Crystals that contain oxygen: elastic constant C11 and mean nearest-neighbour distance

The table lists the elastic constant C11 and mean nearest-neighbour distance of 8 crystals that contain oxygen. All values were calculated with SevenNet-0 in SevenNet 0.13.0.

```
crystal     structure  C11 (GPa)  mean nearest-neighbour distance (Å)
ScGa2InO6          R3      286.6                                 1.98
CsLaSn2O6      P4/mmm      231.9                                 2.24
Sr4Hf3O10      I4/mmm      298.0                                 2.21
Ca2TaSnO6      P4/mmm      211.0                                 2.19
La2Cu2PbO6     I4/mmm      216.6                                 2.14
ZrHfSiGeO8      I-4m2      356.5                                 1.78
TbY2ClO4       P4/mmm      161.6                                 2.37
K6IBrO2        P4/mmm       40.3                                 2.88
```

There is an inverse tendency between mean nearest-neighbour distance and elastic constant C11. Crystals with a larger mean nearest-neighbour distance mostly show a lower elastic constant C11. CsLaSn2O6 and Ca2TaSnO6 run against this trend. CsLaSn2O6 has the larger mean nearest-neighbour distance (2.24 Å against 2.19 Å). Yet its elastic constant C11 is higher, at 231.9 GPa against 211.0 GPa.